Point defects in crystals that contain arsenic: distance to the site's neighbours and change in volume per atom

The following table reports calculated distance to the site's neighbours and change in volume per atom for 8 point defects in crystals that contain arsenic. The calculations were made with PET-OMat-S, and UPET was used throughout.

| crystal | crystal structure | defect | mean distance to neighbours (Å) | change in volume (%) |
|---|---|---|---|---|
| AlIn3As4 | P-43m | Fe-doped, cell of 32 atoms | 2.441 | -1.901 |
| MoAs | I4_1md | 10% P, +0.5% biaxial strain in the (001) plane | 2.473 | -0.793 |
| GaIn3As4 | R3m | Al-doped, cell of 32 atoms | 2.555 | -0.169 |
| Al2AsP | R3m | Se-doped, +1.5% biaxial strain in the (0001) plane, cell of 28 atoms | 2.551 | 0.093 |
| Al3GaAs2P2 | Cm | Ti-doped, cell of 32 atoms | 2.450 | 0.634 |
| GaAs | wurtzite | Sb-doped, cell of 48 atoms | 2.627 | 1.042 |
| AlGa5As6 | Cm | 6.67% Sn | 2.645 | 1.627 |
| Al2GaAs2P | P3m1 | Te-doped, cell of 24 atoms | 2.689 | 2.390 |

Crystals with a larger change in volume per atom tend, on the whole, to have a larger distance to the site's neighbours as well. The tendency does not hold for Ti-doped Al3GaAs2P2 and Al-doped GaIn3As4. With a change in volume per atom of 0.634 %, Ti-doped Al3GaAs2P2 lies above Al-doped GaIn3As4 at -0.169 %, yet the distance to the site's neighbours of Ti-doped Al3GaAs2P2 is smaller, with 2.450 Å against 2.555 Å.

The mean distance to the site's neighbours is 2.593 Å for the 5 crystals that contain gallium, as against 2.488 Å for the rest of the table. The distance to the site's neighbours ranges from 2.441 Å for Fe-doped AlIn3As4 to 2.689 Å for Te-doped Al2GaAs2P.